Crystals that contain cobalt, computed minimum optical phonon frequency and elastic constant C44

This table holds minimum optical phonon frequency and elastic constant C44 for 13 crystals that contain cobalt, all calculated in SevenNet 0.13.0 at the SevenNet-l3i5 level.

```
crystal,min. optical phonon at Γ (cm⁻¹),C44 (GPa)
Ti3CoSi8 (Pm-3m),-139.57,6
Co3Cu3Sn2 (R-3m),25.96,15
Co3PtSi4 (R3),99.36,41
Co2PdGe (Heusler),175.43,42
MgGa6Co6 (P6/mmm),45.31,42
TiCo4Mo (P-6m2),43.02,43
CoNi2WO6 (R3),92.22,52
Co2NiPdSn4 (P-3m1),69.59,53
MgCo6Si6 (P6/mmm),-65.22,63
Co5Pd (P4/mmm),92.09,113
CoCu2Ru (Heusler),154.36,118
Co2RuMo (P4/mmm),-60.37,145
Co7Ru (Im-3m),-97.92,168
```

Of all entries, Co2PdGe shows the highest minimum optical phonon frequency (175.43 cm⁻¹) and Ti3CoSi8 the lowest (-139.57 cm⁻¹). In this set, minimum optical phonon frequency does not follow elastic constant C44 in any clear way. Mean minimum optical phonon frequency: 112.37 cm⁻¹ for the 3 crystals that contain palladium, 9.72 cm⁻¹ for the rest. In the phonon frequency table, a negative value marks an imaginary frequency, so the structure is not stable as given.